## Calculated change in volume per atom and distance to the site's neighbours of point defects in crystals that contain tungsten

Here you find 9 point defects in crystals that contain tungsten with their change in volume per atom and distance to the site's neighbours, each calculated with PBEsol in VASP.

| crystal | crystal structure | defect | change in volume (%) | mean distance to neighbours (Å) |
|---|---|---|---|---|
| Re2WO9 | P4/mmm | 11.1% N | 2.224 | 1.9079 |
| RuWP2 | Pmn2_1 | 12.5% Zr | 2.001 | 2.5803 |
| Ba2CoWO6 | Fm-3m | Cu-doped, cell of 40 atoms | 0.543 | 2.1006 |
| Ir3W | P6_3/mmc | 25% Ta | 0.538 | 2.7417 |
| NbW2MoSi8 | Cmmm | 3.12% Ga | 0.422 | 2.6571 |
| ReW3O12 | P4/mmm | N-doped, cell of 32 atoms | 0.419 | 1.8741 |
| Ta4W2CN5 | Pm | O-doped, cell of 24 atoms | 0.376 | 2.1936 |
| HfWN2 | Pmm2 | C-doped, cell of 32 atoms | 0.337 | 2.2168 |
| HfWO5 | Pm | 20% N | −0.303 | 2.0355 |

If you sort by distance to the site's neighbours, the changes in volume per atom come out with no clear pattern. With distances to the site's neighbours of 1.9079 Å and 1.8741 Å, Re2WO9 with 11.1% N and N-doped ReW3O12 are close in distance to the site's neighbours, yet their changes in volume per atom (2.224 % against 0.419 %) are clearly apart. The change in volume per atom ranges from −0.303 % for HfWO5 with 20% N up to 2.224 % for Re2WO9 with 11.1% N.